This section reports calculated band gap, ionisation energy and electron affinity for 20 films that contain potassium. All values come from r2SCAN calculations carried out in VASP 6.6.1.

```
crystal	crystal structure	film	band gap (eV)	ionisation energy (eV)	electron affinity (eV)
KAuS(100)	Cmcm	9.4 Å	2.388	4.403	2.015
KLuS2(11-20)	R-3m	6.0 Å	2.307	4.479	2.171
KClO3(11-20)	R3m	17.1 Å	5.728	6.674	0.947
KH2N(100)	P4_2/ncm	7.4 Å	2.524	3.419	0.895
K2S(111)	antifluorite	17.0 Å	2.572	3.333	0.761
RbK2Cl3(010)	Immm	6.4 Å	5.618	6.401	0.783
KMgNiIO6(11-20)	P312	10.4 Å	0.521	6.032	5.511
KAgSb2S4(100)	C2	13.6 Å	1.736	5.015	3.279
KMgBi(100)	P4/nmm	4.9 Å	1.081	3.087	2.006
K2Te(111)	antifluorite	4.8 Å	2.459	3.525	1.065
KNa2AsO4(100)	I-42m	8.6 Å	3.868	6.557	2.689
KCrS2(11-20)	R-3m	7.2 Å	0.551	3.764	3.212
RbKIBr(110)	P4/mmm	10.4 Å	4.746	5.989	1.242
KBrO3(11-20)	R3m	17.8 Å	4.353	6.646	2.293
K2O(110)	antifluorite	4.5 Å	1.207	2.266	1.059
KCdSb(100)	P4/nmm	14.4 Å	0.662	3.330	2.668
KAsF6(11-20)	R-3	3.7 Å	6.778	9.895	3.116
KSrCO3F(11-20)	P-6m2	7.8 Å	4.213	5.672	1.459
KSbO3(10-11)	R-3	18.2 Å	3.146	5.023	1.877
K4HgP2(11-20)	R-3m	8.4 Å	0.642	2.803	2.161
```

Crystals with a larger band gap tend, on the whole, to have a higher ionisation energy as well. An exception is K2S(111) compared with KMgNiIO6(11-20): although the band gap of K2S(111) is larger (2.572 eV against 0.521 eV), its ionisation energy is lower (3.333 eV against 6.032 eV). Of the crystals listed, KAsF6(11-20) has the largest band gap, at 6.778 eV, and KMgNiIO6(11-20) the smallest band gap, at 0.521 eV.